# Table of computed electron affinity and ionisation energy for single layers that contain selenium

Calculations with HSE06@PBE in GPAW provided the electron affinity and ionisation energy of the 8 single layers that contain selenium collected in the following table. Structural relaxation preceded these calculations and was performed with r2SCAN+D3(BJ).

| crystal | electron affinity (eV) | ionisation energy (eV) |
|---|---|---|
| GeSnSe2S2 | 5.39 | 6.295 |
| Sn2SeS3 | 4.91 | 6.758 |
| Hf3SeS5 | 4.68 | 6.737 |
| BiSbTe2Se | 4.21 | 5.375 |
| Sb4Te5Se | 4.11 | 5.062 |
| GeAsSe | 3.43 | 6.179 |
| WSeS | 3.26 | 5.550 |
| WTeSe | 3.26 | 4.964 |

Among the crystals in the table, 4 contain sulfur. Their mean electron affinity is 4.56 eV, compared with 3.75 eV for the remainder. Crystals with a larger electron affinity generally have a higher ionisation energy as well, although the relation is not strict. BiSbTe2Se and GeAsSe do not follow the tendency. The electron affinity is 4.21 eV for BiSbTe2Se and 3.43 eV for GeAsSe, so larger for BiSbTe2Se, while the ionisation energy of BiSbTe2Se (5.375 eV) is lower than that of GeAsSe (6.179 eV). A further exception is found for Sb4Te5Se and WSeS: Sb4Te5Se has the larger electron affinity of the two (4.11 eV against 3.26 eV), yet its ionisation energy of 5.062 eV is lower than that of WSeS (5.550 eV).